A table of mean nearest-neighbour distance and maximum zone-centre phonon frequency without LO shift for crystals that contain oxygen

We start with 8 crystals that contain oxygen. Their mean nearest-neighbour distance and maximum zone-centre phonon frequency without LO shift were calculated with MACE-MPA-0 in MACE, and the table shows the results. The mean atomic mass in the table is not a calculated result. It follows directly from the chemical formula.

```
crystal       structure  mean nearest-neighbour distance (Å)  mean atomic mass (u)  max. phonon at Γ, no LO shift (cm⁻¹)
BaSn2PbO6          I4mm                                 2.21                    68                                   660
HfWO5                Pm                                 1.93                    63                                   836
ZrSeO      half-Heusler                                 2.62                    62                                   255
SrCd2IrO6         Fm-3m                                 2.17                    60                                   767
MgZn2SnO4            Cm                                 2.03                    42                                   534
KTi2TaO6           P4mm                                 2.00                    41                                   835
Zr4TiO10         I4/mmm                                 2.20                    38                                   657
TiSiO4               C2                                 1.71                    23                                  1099
```

Of all the crystals in the table, TiSiO4 has the highest maximum zone-centre phonon frequency without LO shift, at 1099 cm⁻¹, and ZrSeO the lowest maximum zone-centre phonon frequency without LO shift, at 255 cm⁻¹. As a rule, though not without exceptions, the crystals whose maximum zone-centre phonon frequency without LO shift is higher have a smaller mean nearest-neighbour distance. Not every pair follows this pattern. Compare BaSn2PbO6 and MgZn2SnO4: BaSn2PbO6 has the higher maximum zone-centre phonon frequency without LO shift, 660 cm⁻¹ to 534 cm⁻¹, and still its mean nearest-neighbour distance, 2.21 Å, is larger than the 2.03 Å of MgZn2SnO4.